### Density and mean nearest-neighbour distance of crystals of space group F-43m

For 14 crystals of space group F-43m I computed the density and mean nearest-neighbour distance with EAM. The calculations were carried out in LAMMPS, and the table summarizes the results. I obtained the mean atomic mass from the chemical formula alone, not from the calculations.

| crystal | mean atomic mass (u) | density (g/cm³) | mean nearest-neighbour distance (Å) |
|---|---|---|---|
| TaCoW2 | 151.9 | 16.2 | 2.72 |
| TiPt4Mo | 154.0 | 15.9 | 2.72 |
| AgAu2Pd | 152.1 | 15.3 | 2.78 |
| NiAgAu2 | 140.1 | 14.8 | 2.73 |
| FePd2Pt | 115.9 | 14.0 | 2.62 |
| AlNiCuPt | 86.1 | 11.3 | 2.54 |
| TiNiWMo | 96.6 | 10.5 | 2.71 |
| ZrPd5 | 103.9 | 10.4 | 2.75 |
| AlNiCuAu | 86.5 | 10.2 | 2.63 |
| TiTaNi4 | 77.3 | 10.1 | 2.51 |
| CoNi2Pd | 70.7 | 9.6 | 2.52 |
| ZrCu5 | 68.2 | 8.8 | 2.53 |
| TiCu4Ag | 68.3 | 8.2 | 2.59 |
| ZrAlFe4 | 56.9 | 7.0 | 2.57 |

The calculated mean nearest-neighbour distance is smallest for TiTaNi4, with 2.51 Å, and largest for AgAu2Pd, with 2.78 Å. Crystals with a larger mean nearest-neighbour distance tend to have a higher mean atomic mass as well, although the trend is not strict. An exception is ZrAlFe4: its mean nearest-neighbour distance of 2.57 Å is larger than that of TiTaNi4 (2.51 Å), but its mean atomic mass is lower, 56.9 u compared with 77.3 u. The comparison of ZrPd5 with TaCoW2 runs against the tendency too: the mean nearest-neighbour distance is larger for ZrPd5 (2.75 Å) than for TaCoW2 (2.72 Å), but the mean atomic mass of ZrPd5 (103.9 u) is lower than the 151.9 u I calculate for TaCoW2.